This table gives calculated net spin moment per atom and work function for 10 films that contain manganese. The calculations used LDA and were run in Quantum ESPRESSO 7.5.

| crystal | crystal structure | film | net moment per atom (μB) | work function (eV) |
|---|---|---|---|---|
| MnBi(11-20) | NiAs type | 8.3 Å | 1.6 | 4.384 |
| MnTe(11-20) | NiAs type | 8.1 Å | 1.4 | 4.627 |
| Mn3SeS2(010) | Immm | 4.9 Å | 1.9 | 4.667 |
| MnGa(110) | P4/mmm | 7.5 Å | 1.2 | 4.695 |
| MnGaSn(100) | P4/nmm | 10.1 Å | 0.8 | 4.701 |
| MnNi2Sb(110) | Heusler | 4.2 Å | 1.1 | 4.729 |
| MnCoSi(010) | Pnma | 3.5 Å | 1.3 | 4.813 |
| MnPdGe(10-10) | P-62m | 10.0 Å | 1.1 | 4.840 |
| TaMnGe4(100) | C2/m | 12.2 Å | 0.2 | 4.850 |
| MnPt3(111) | Cu3Au type | 4.4 Å | 1.1 | 5.590 |

The net spin moment per atom is largest for Mn3SeS2(010) (1.9 μB) and smallest for TaMnGe4(100) (0.2 μB). As a rule, a larger work function comes with a smaller net spin moment per atom here, with some exceptions.

The tendency does not hold for MnCoSi(010) and MnGaSn(100). With 4.813 eV, MnCoSi(010) has a larger work function than MnGaSn(100) (4.701 eV), while its net spin moment per atom, 1.3 μB, is larger than that of MnGaSn(100) (0.8 μB). MnCoSi(010) and TaMnGe4(100) are almost level in work function, at 4.813 eV and 4.850 eV. In net spin moment per atom they are well apart, at 1.3 μB and 0.2 μB.